## Point defects in crystals that contain silicon, maximum atomic spin moment and gap between filled and empty levels from calculation

For 8 point defects in crystals that contain silicon, the maximum atomic spin moment and gap between filled and empty levels given below were calculated with PBE+D3(BJ) using CP2K 2026.2. Structures had previously been relaxed with PBE.

| crystal | crystal structure | defect | max. spin moment of an atom (μB) | gap between filled and empty levels (eV) |
|---|---|---|---|---|
| Si3N4 | I-43d | Al-doped, cell of 28 atoms | 0.1 | 0.00 |
| Si2GeN4 | P2_1/m | S-doped, cell of 28 atoms | 0.4 | 0.08 |
| Si4GeC5 | Cm | C vacancy (site 3 of 5), cell of 29 atoms | 0.4 | 0.00 |
| SiO2 | I-42d | middle pair of N dopants, cell of 24 atoms | 0.9 | 0.93 |
| Si2GeO6 | C2 | 12.5% Al | 0.2 | 0.03 |
| Si5GeN8 | I-4 | C-doped, cell of 28 atoms | 0.8 | 1.09 |
| Si3Ge3N8 | P31c | Sb-doped, cell of 28 atoms | 0.4 | 0.26 |
| SiGeO4 | C222_1 | F interstitial, cell of 25 atoms | 0.6 | 0.48 |

The maximum atomic spin moment broadly follows the gap between filled and empty levels: crystals whose gap between filled and empty levels is larger mostly have a larger maximum atomic spin moment. Si2GeO6 with 12.5% Al departs from this: its gap between filled and empty levels is larger than that of the C vacancy in Si4GeC5 (0.03 eV against 0.00 eV), yet its maximum atomic spin moment is smaller (0.2 μB against 0.4 μB).